### Longitudinal speed of sound and transverse speed of sound of crystals of space group C2/m

For 10 crystals of space group C2/m, the table gives longitudinal speed of sound and transverse speed of sound. The values come from PET-OMat-S calculations run in UPET. The column of mean atomic mass is taken from the formulas alone.

| crystal | longitudinal speed of sound (km/s) | mean atomic mass (u) | transverse speed of sound (km/s) |
|---|---|---|---|
| NbAs2 | 5.306 | 80.9 | 3.1 |
| Zr2HfVN4 | 6.892 | 58.5 | 3.9 |
| Ni2Mo3 | 5.960 | 81.0 | 3.0 |
| CrWB8 | 9.117 | 32.2 | 5.7 |
| In2NiAg | 3.733 | 99.1 | 1.8 |
| Cs3La2LuS6 | 3.795 | 87.0 | 2.2 |
| HfW5N6 | 5.216 | 98.5 | 2.8 |
| Ti2SiGe | 5.839 | 49.1 | 2.9 |
| ZrHfCo4Si4 | 6.395 | 61.8 | 3.6 |
| Li6ZnGa2 | 3.869 | 27.4 | 1.9 |

CrWB8 and In2NiAg mark the two ends of the range in transverse speed of sound, with 5.7 km/s and 1.8 km/s. On the whole, longitudinal speed of sound follows transverse speed of sound: where the transverse speed of sound is higher, the longitudinal speed of sound tends to be higher. NbAs2 and Ni2Mo3 go against this: NbAs2 has the higher transverse speed of sound of the two (3.1 km/s against 3.0 km/s), yet its longitudinal speed of sound is lower, 5.306 km/s against 5.960 km/s. Calculations of this kind do not show whether all of these crystals can be made, and some exist only on paper.